The table below lists the density, band gap, formation energy and mean nearest-neighbour distance of 11 crystals of three elements, calculated with MS2 in GPAW.

| crystal | structure | density (g/cm³) | band gap (eV) | formation energy (eV/atom) | mean nearest-neighbour distance (Å) |
|---|---|---|---|---|---|
| TaVC2 | P-6m2 | 10.615 | 0.00 | -0.344 | 2.1310 |
| Nb2CS | P6_3/mmc | 7.004 | 0.00 | -0.888 | 2.3021 |
| GaB3Sb4 | P-43m | 6.047 | 0.00 | 0.345 | 2.3392 |
| LiBiO2 | I4_1/amd | 7.788 | 0.28 | -1.347 | 2.3512 |
| TaAlPt | half-Heusler | 12.332 | 0.58 | -0.618 | 2.6023 |
| VCu3Se4 | P-43m | 5.449 | 1.06 | -0.436 | 2.3657 |
| LiInTe2 | P-4m2 | 4.805 | 1.27 | -0.647 | 2.7499 |
| AlSiP | P3m1 | 2.325 | 1.47 | -0.461 | 2.3349 |
| MgCdSe2 | P3m1 | 4.471 | 1.80 | -0.970 | 2.5947 |
| Al2GaP3 | I-4m2 | 2.913 | 1.97 | -0.651 | 2.3697 |
| Cs4IBr3 | Im-3m | 4.333 | 4.90 | -1.888 | 3.8235 |

In general, a larger band gap goes with a larger mean nearest-neighbour distance, although the trend is not strict. One counterexample is AlSiP, whose band gap of 1.47 eV is larger than that of TaAlPt (0.58 eV). Its mean nearest-neighbour distance of 2.3349 Å is nevertheless smaller than the 2.6023 Å found for TaAlPt. The mean nearest-neighbour distance ranges from 2.1310 Å for TaVC2 to 3.8235 Å for Cs4IBr3.